Crystals of space group Pna2_1: calculated maximum atomic spin moments

For 11 crystals of space group Pna2_1 we calculated the maximum atomic spin moments with r2SCAN, using VASP, and the results are collected in the table below. The geometries used here come from earlier relaxations with PBE+U. Unlike the other columns, the mean atomic mass comes straight from the chemical formula and was not calculated.

```
crystal   mean atomic mass (u)  max. spin moment of an atom (μB)
KNiPO4                    27.5                              1.69
RbVSiO4                   32.6                              1.82
KCoGeO4                   33.5                              2.99
RbMnGeO4                  39.6                              3.72
RbNiGeO4                  40.1                              1.97
CsFeSiO4                  40.1                              4.06
CsMnGeO4                  46.4                              3.73
CsCoGeO4                  46.9                              2.98
BaSrVO4                   48.6                              0.91
CsRbMnF4                  49.9                              4.55
TlCoO2                    73.8                              2.63
```

We see no clear connection between the mean atomic mass and the maximum atomic spin moment among these crystals. The maximum atomic spin moment is largest for CsRbMnF4 (4.55 μB) and smallest for BaSrVO4 (0.91 μB).